## Calculated minimum direct gap and effective electron mass of crystals that contain oxygen

The table below lists the minimum direct gap and effective electron mass of 9 crystals that contain oxygen, all of which I calculated with PBE+D3(BJ) in Quantum ESPRESSO. For the geometry of each crystal I used structures relaxed earlier with PBEsol.

| crystal | minimum direct gap (eV) | electron mass (mₑ) |
|---|---|---|
| RbAgO (P4/nmm) | 0.75 | 0.7 |
| MgZnCdO3 (P3m1) | 1.14 | 0.2 |
| AlInCdO4 (R3m) | 1.17 | 0.2 |
| Na6S5O (P31m) | 1.29 | 0.4 |
| MgZn3O4 (Cm) | 1.37 | 0.2 |
| AlGaIn2O6 (R3) | 2.25 | 0.2 |
| In2SiGeO7 (Cm) | 2.59 | 0.3 |
| Ga2SiGeO7 (Cm) | 2.87 | 0.3 |
| Si3GeO8 (C2/m) | 3.92 | 0.5 |

I could not find any clear relation between the minimum direct gap and the effective electron mass in this table. I found the largest minimum direct gap for Si3GeO8, at 3.92 eV, while the smallest belongs to RbAgO, at 0.75 eV.